This brief covers 8 crystals that contain oxygen. Their band gap and volume per atom were calculated with r2SCAN+D3(BJ)-ATM, run in the unnamed plane-wave code.

```
crystal	band gap (eV)	volume per atom (Å³)
MgZnAl4O8 (F-43m)	5.3	9.37
KBa4Sb3O (I4/mcm)	1.3	36.07
YAlO3 (cubic perovskite)	3.4	9.92
Mg4VO5 (I4/m)	1.6	9.39
W2Se3O3 (Cmm2)	0.0	26.15
KNbO3 (R3m)	2.7	12.91
Ba2HfTiO6 (Fm-3m)	2.9	13.52
MgSnO2 (P4/nmm)	1.8	14.51
```

The volume per atom and the band gap broadly run in opposite directions: crystals with a larger volume per atom generally have a smaller band gap. Ba2HfTiO6 and Mg4VO5 run against this: Ba2HfTiO6 has the larger volume per atom (13.52 Å³ against 9.39 Å³), yet its band gap is larger, 2.9 eV against 1.6 eV.